**Computed electron affinity and band gap for films that contain sulfur**

Below are 10 films that contain sulfur with their electron affinity and band gap, each calculated with PBE0@PBE using GPAW. The structures used here come from an earlier relaxation with r2SCAN.

```
crystal        crystal structure    film  electron affinity (eV)  band gap (eV)
La2SO2(10-11)              P-3m1   6.2 Å                   0.731          5.109
LaSO(110)                   Cmce   8.1 Å                   1.004          3.746
CaSO4(100)                  Cmcm   3.5 Å                   1.242          7.605
KBiS2(11-20)                R-3m   8.2 Å                   1.815          3.417
KInS2(11-20)                R-3m   3.9 Å                   2.046          4.313
Pb2SeS(100)               Pmn2_1   4.3 Å                   2.677          2.938
KSbS2(001)                  C2/c  14.6 Å                   2.754          2.768
AgGaS2(110)                I-42d   6.1 Å                   3.390          3.766
PbSbS2Br(100)               C2/m  13.7 Å                   3.808          2.386
HfSnS4(110)                 Imma   5.2 Å                   4.086          2.955
```

In this table, CaSO4(100) has the largest band gap, at 7.605 eV, and PbSbS2Br(100) the smallest, at 2.386 eV. On the whole, a larger band gap goes with a smaller electron affinity, but not in every case. The trend does not hold for KInS2(11-20) and LaSO(110). With 4.313 eV against 3.746 eV, KInS2(11-20) has the larger band gap, and still its electron affinity, at 2.046 eV, is larger than that of LaSO(110), at 1.004 eV. The 3 crystals that contain oxygen have a mean band gap of 5.487 eV, and the others one of 3.220 eV. With almost equal band gap (3.746 eV for LaSO(110), 3.766 eV for AgGaS2(110)), these two still differ clearly in electron affinity: 1.004 eV against 3.390 eV.